Here we give the maximum atomic spin moment and substitution energy for 21 indium-doped crystals that contain oxygen. These are calculated values, obtained with PBE in VASP.

```
crystal    crystal structure                      defect  max. spin moment of an atom (μB)  substitution energy (eV)
Hf2SiGeO8                I-4  In-doped, cell of 24 atoms                               0.1                      8.07
ZrHfTi2O8               Pmm2  In-doped, cell of 24 atoms                               0.4                      6.60
Mg2SiGeO6                 R3  In-doped, cell of 40 atoms                               0.1                      6.16
ZrHfSi2O8                I-4  In-doped, cell of 24 atoms                               0.1                      6.13
TiCrO4                  Cmmm  In-doped, cell of 24 atoms                               1.9                      5.72
TiMnO3                   R-3  In-doped, cell of 40 atoms                               4.3                      5.11
TiMn2SnO6                 R3  In-doped, cell of 40 atoms                               4.4                      4.52
VO2                 P4_2/mnm  In-doped, cell of 24 atoms                               1.1                      3.05
SiGeN2O                 P2_1  In-doped, cell of 30 atoms                               0.2                      2.76
HfGeO4                I4_1/a  In-doped, cell of 24 atoms                               0.1                      2.74
ZnGeO3                   R-3  In-doped, cell of 40 atoms                               0.1                      2.60
Mg2SnO4                 Imma  In-doped, cell of 28 atoms                               0.2                      2.41
Ba2SnO4               I4/mmm  In-doped, cell of 35 atoms                               0.1                      2.20
SnO2                    Pbcn  In-doped, cell of 24 atoms                               0.1                      2.16
Mg2GeSnO6                 R3  In-doped, cell of 40 atoms                               0.1                      2.12
TiSnO4                 I-4m2  In-doped, cell of 30 atoms                               0.1                      2.00
SnSe2O6                 Pa-3  In-doped, cell of 36 atoms                               0.1                      1.87
GePbB2O6                 R-3  In-doped, cell of 40 atoms                               0.4                      1.25
La2SnPbO6                R-3  In-doped, cell of 40 atoms                               0.3                      0.63
ZnCdSn2O6                 R3  In-doped, cell of 40 atoms                               0.1                     -0.10
NiO                rock salt  In-doped, cell of 32 atoms                               1.5                     -1.27
```

We see no consistent pattern linking substitution energy to maximum atomic spin moment among these crystals. In-doped Hf2SiGeO8 has the highest substitution energy in the set, at 8.07 eV, while the lowest substitution energy belongs to In-doped NiO, at -1.27 eV. Each defect is neutral, and its energy is for atoms exchanged with the pure elements.